The following table gives the calculated surface energy and mean nearest-neighbour distance of 16 films with (100) faces. The calculations were carried out with r2SCAN in VASP.

```
crystal          crystal structure    film  surface energy (J/m²)  mean nearest-neighbour distance (Å)
Si2GeSnC2(100)               I-4m2   6.9 Å                  1.421                                 2.00
BSbO4(100)                     I-4   9.6 Å                  1.251                                 1.52
CdCu2GeSe4(100)              I-42m  14.3 Å                  0.704                                 2.39
NaNiO2(100)                   C2/m   7.5 Å                  1.268                                 1.97
In(100)                     I4/mmm   7.7 Å                  0.388                                 3.19
CdSb2(100)                  Pna2_1  11.3 Å                  0.258                                 2.81
LaNiBN(100)                 P4/nmm   5.6 Å                  1.693                                 1.83
HfO2(100)                 P4_2/nmc   3.6 Å                  1.124                                 1.98
TaPt3(100)                    Pmmn   4.6 Å                  1.942                                 2.61
CaLi2SiO4(100)               I-42m  10.1 Å                  1.163                                 1.79
In3AsP2(100)                I4/mmm   3.9 Å                  0.498                                 2.56
Al2Ni(100)                    C2/m  19.2 Å                  1.149                                 2.48
IrRu3(100)                    Imm2   8.1 Å                  3.631                                 2.57
YRu2Si2(100)                I4/mmm   6.2 Å                  2.388                                 2.50
SrCaTi2O6(100)               I-42m   5.4 Å                  1.024                                 1.95
PdIrGe(100)                 P4/nmm   7.7 Å                  1.522                                 2.45
```

Among the crystals listed, IrRu3(100) has the highest surface energy, at 3.631 J/m², whereas the lowest surface energy, 0.258 J/m², belongs to CdSb2(100). Within this set of crystals, the mean nearest-neighbour distance shows no evident dependence on the surface energy. A nearly equal surface energy is found for CaLi2SiO4(100) (1.163 J/m²) and Al2Ni(100) (1.149 J/m²), whereas the mean nearest-neighbour distance is 1.79 Å for the former and 2.48 Å for the latter.